The table contains 7 manganese-doped crystals that contain tungsten. For each crystal it shows the maximum atomic spin moment, density of states near the Fermi level, change in volume per atom and distance to the site's neighbours, calculated with PBEsol in the unnamed plane-wave code.

| crystal | crystal structure | defect | max. spin moment of an atom (μB) | DOS within 0.4 eV of the Fermi level (states/eV per atom) | change in volume (%) | mean distance to neighbours (Å) |
|---|---|---|---|---|---|---|
| V3Al2WC2 | P3m1 | Mn-doped, cell of 32 atoms | 0.64 | 0.60 | -0.635 | 1.96 |
| VWN2 | Imm2 | Mn-doped, cell of 32 atoms | 2.77 | 0.44 | 0.219 | 2.17 |
| TaWMo2N4 | P-6m2 | Mn-doped, cell of 32 atoms | 2.68 | 0.34 | -0.381 | 2.22 |
| W3MoSi8 | P2/m | Mn-doped, cell of 24 atoms | 0.70 | 0.18 | -1.556 | 2.55 |
| WMo2 | C2/m | Mn-doped, cell of 36 atoms | 1.94 | 0.62 | -0.603 | 2.70 |
| W4Mo | Fmmm | Mn-doped, cell of 35 atoms | 1.86 | 0.56 | -0.681 | 2.71 |
| W | Pm-3n | Mn-doped, cell of 32 atoms | 1.15 | 0.49 | -1.003 | 2.77 |

As a rule of thumb for this table, the larger the maximum atomic spin moment, the larger the change in volume per atom. Not every pair of crystals follows it. Mn-doped W and Mn-doped V3Al2WC2 do not follow this tendency. Mn-doped W has the larger maximum atomic spin moment (1.15 μB against 0.64 μB), but its change in volume per atom is smaller (-1.003 % against -0.635 %). The maximum atomic spin moment is largest for Mn-doped VWN2, at 2.77 μB, and smallest for Mn-doped V3Al2WC2, at 0.64 μB.